Data on crystals of space group Pmmm that contain nitrogen: lattice parameter b, longitudinal speed of sound and lattice parameter a

Each of the 15 crystals of space group Pmmm that contain nitrogen below appears with its lattice parameter b, longitudinal speed of sound and lattice parameter a, computed with PBEsol in VASP.

| crystal | b (Å) | longitudinal speed of sound (km/s) | a (Å) |
|---|---|---|---|
| Li5MoAsPN | 5.318 | 6.540 | 3.9461 |
| Y2InN3 | 4.814 | 6.834 | 3.3992 |
| YScIn2N4 | 4.705 | 6.893 | 3.2849 |
| Y3ScIn2N6 | 4.727 | 7.096 | 3.3598 |
| YScInN3 | 4.720 | 7.287 | 3.2979 |
| YSc3In2N6 | 4.655 | 7.604 | 3.2564 |
| YSc2InN4 | 4.671 | 7.706 | 3.2765 |
| ZrHfTi2N4 | 4.383 | 7.942 | 3.1059 |
| YSc2GaN4 | 4.637 | 8.041 | 3.1771 |
| Zr2CN | 4.611 | 8.342 | 3.2700 |
| Sc3InN4 | 4.528 | 8.391 | 3.2036 |
| Sc2AlInN4 | 4.470 | 8.567 | 3.1032 |
| Sc3GaN4 | 4.458 | 8.947 | 3.1277 |
| YSc2AlN4 | 4.593 | 9.017 | 3.1370 |
| Sc3AlN4 | 4.424 | 10.112 | 3.0917 |

In general, a larger lattice parameter a goes with a lower longitudinal speed of sound in this table, though not in every case. Compared with ZrHfTi2N4, Sc3InN4 has the larger lattice parameter a (3.2036 Å against 3.1059 Å), but its longitudinal speed of sound, 8.391 km/s, is higher than the 7.942 km/s of ZrHfTi2N4.